# On the volumes per atom of crystals of space group P-6m2

We calculated the volumes per atom of 12 crystals of space group P-6m2 with SevenNet-0 in SevenNet 0.13.0. The table reports the results. No calculation enters the mean atomic mass. It is derived from the formula of each crystal.

```
crystal    mean atomic mass (u)  volume per atom (Å³)
Ta3Cu5                    107.6                 14.64
NiRu5                      94.0                 13.31
YGaFe3Bi                   89.2                 17.78
W2MoN3                     84.3                 10.40
TaNb2P3                    76.6                 16.14
NiCu2Se3                   70.4                 19.97
Co3Cu5                     61.8                 12.65
Na2CuSbO4                  36.9                 14.25
Mg7Zn                      29.4                 21.72
RbCaCO3F                   29.2                 15.65
Si5C                       25.4                 16.35
Mg5ZnO6                    23.6                 11.42
```

The mean atomic mass does not follow the volume per atom in any evident way. With a volume per atom of 16.14 Å³, TaNb2P3 is close to Si5C at 16.35 Å³. Its mean atomic mass of 76.6 u, however, lies well apart from the 25.4 u of Si5C. The volume per atom ranges from 10.40 Å³ for W2MoN3 to 21.72 Å³ for Mg7Zn.